In this table, 10 films that contain lithium appear with their band gap and electron affinity. None of the numbers were measured. All were calculated with PBE+D3 in CP2K 2026.2. For the crystal structures, a prior relaxation with PBE was used.

```
crystal           crystal structure    film  band gap (eV)  electron affinity (eV)
Li2O(111)              antifluorite  16.0 Å            3.3                    0.78
Cs2LiCl3(110)                  Cmcm  12.6 Å            4.3                    1.19
CsLiBr2(100)                 P4/nmm  13.1 Å            4.2                    1.83
LiCuO(110)                   I4/mmm  12.0 Å            1.5                    2.41
LiMgH3(11-20)                   R3c   7.4 Å            3.1                    2.46
Na3Li3Sb2(11-20)               P3m1   7.6 Å            0.7                    2.68
Li3P(11-20)                P6_3/mmc   6.3 Å            0.9                    3.27
NaLiAl2S4(11-20)               P3m1   9.6 Å            2.2                    3.60
Li4SiGeS6(010)                   Cm  17.7 Å            2.4                    3.67
LiGaAsI(11-20)                  R3m   6.2 Å            0.9                    4.12
```

Crystals with a larger electron affinity mostly have a smaller band gap, though not every pair follows this. Not every pair follows this. Li4SiGeS6(010) has a larger electron affinity than Na3Li3Sb2(11-20), 3.67 eV against 2.68 eV, yet its band gap is larger: 2.4 eV against 0.7 eV. At the top end of the band gap range stands Cs2LiCl3(110) with 4.3 eV. The bottom end is Na3Li3Sb2(11-20) with 0.7 eV.